## Calculated Young's modulus, minimum optical phonon frequency and bulk modulus of crystals that contain germanium

Listed here are the Young's modulus, minimum optical phonon frequency and bulk modulus of 9 crystals that contain germanium, each value calculated with SevenNet-l3i5 in SevenNet.

| crystal | structure | Young's modulus (GPa) | min. optical phonon at Γ (cm⁻¹) | bulk modulus (GPa) |
|---|---|---|---|---|
| GeSnTeSe | R3m | 38 | 54 | 34 |
| NiPtSiGe | P2_1/m | 106 | 66 | 144 |
| Ni3PtSiGe3 | Pm | 111 | 86 | 147 |
| HfGeSn2O8 | Pm | 117 | 37 | 153 |
| SiGeSnN4 | Pm | 147 | 76 | 119 |
| TiWSi2Ge2 | C2 | 194 | 111 | 170 |
| Ta3Si2Ge4 | C222 | 198 | 101 | 156 |
| W2MoSi5Ge | Cm | 246 | 93 | 211 |
| Mg2SiGeO6 | R3 | 255 | 236 | 175 |

The minimum optical phonon frequency tends to grow with the Young's modulus, with some exceptions. I note HfGeSn2O8 and NiPtSiGe as one departure from the rule. The Young's modulus of HfGeSn2O8 (117 GPa) is higher than that of NiPtSiGe (106 GPa), and still its minimum optical phonon frequency, 37 cm⁻¹, is lower than 66 cm⁻¹. The same break occurs between W2MoSi5Ge and TiWSi2Ge2, too. In my data W2MoSi5Ge has a Young's modulus of 246 GPa and TiWSi2Ge2 one of 194 GPa, so the Young's modulus of W2MoSi5Ge is higher. Even so, the minimum optical phonon frequency of W2MoSi5Ge comes out at 93 cm⁻¹, which is lower than the 111 cm⁻¹ of TiWSi2Ge2. A mean minimum optical phonon frequency of 56 cm⁻¹ is found for the 3 crystals that contain tin, against 116 cm⁻¹ for the remaining ones.